The table below lists the density, mean nearest-neighbour distance and maximum zone-centre phonon frequency without LO shift of 16 crystals of three elements. All values were calculated with PET-OMat-S in UPET.

| crystal | structure | density (g/cm³) | mean nearest-neighbour distance (Å) | max. phonon at Γ, no LO shift (cm⁻¹) |
|---|---|---|---|---|
| LaScO3 | P-6m2 | 4.08 | 2.232 | 643 |
| LiVSe2 | R-3m | 4.81 | 2.618 | 253 |
| Ga3AlN4 | P3m1 | 5.29 | 1.941 | 747 |
| SiSn3C2 | Cm | 5.61 | 2.088 | 911 |
| SrScGa8 | C2/m | 5.63 | 2.652 | 237 |
| Al2NiCu | Imm2 | 5.63 | 2.504 | 379 |
| Cr2TeSe | P-3m1 | 6.03 | 2.758 | 221 |
| ScCo3P2 | P6/mmm | 6.29 | 2.354 | 416 |
| AlNi2As | Pmn2_1 | 6.78 | 2.366 | 338 |
| MnFe2Co3 | Cmmm | 8.16 | 2.461 | 300 |
| TaCr4C5 | R-3m | 8.19 | 2.072 | 630 |
| ZrRu3C | Pm-3m | 9.86 | 2.215 | 510 |
| Mn2PdPt | P4/mmm | 11.25 | 2.702 | 231 |
| NbRu6Mo | P4/mmm | 11.34 | 2.714 | 195 |
| Pt2SiGe | Pmn2_1 | 12.68 | 2.482 | 385 |
| Mn2Ni3Ir3 | P4mm | 14.11 | 2.559 | 254 |

- In the maximum zone-centre phonon frequency without LO shift column, the top value is found for SiSn3C2 and the bottom value for NbRu6Mo, 911 cm⁻¹ and 195 cm⁻¹ respectively.
- In most pairs of crystals, the one with the larger mean nearest-neighbour distance has the lower maximum zone-centre phonon frequency without LO shift.
- The tendency does not hold for Al2NiCu compared with MnFe2Co3. With 2.504 Å its mean nearest-neighbour distance is larger than the 2.461 Å of MnFe2Co3, while its maximum zone-centre phonon frequency without LO shift of 379 cm⁻¹ is higher than 300 cm⁻¹.
- A mean maximum zone-centre phonon frequency without LO shift of 684 cm⁻¹ is found for the 3 crystals that contain carbon, compared with 354 cm⁻¹ for all others.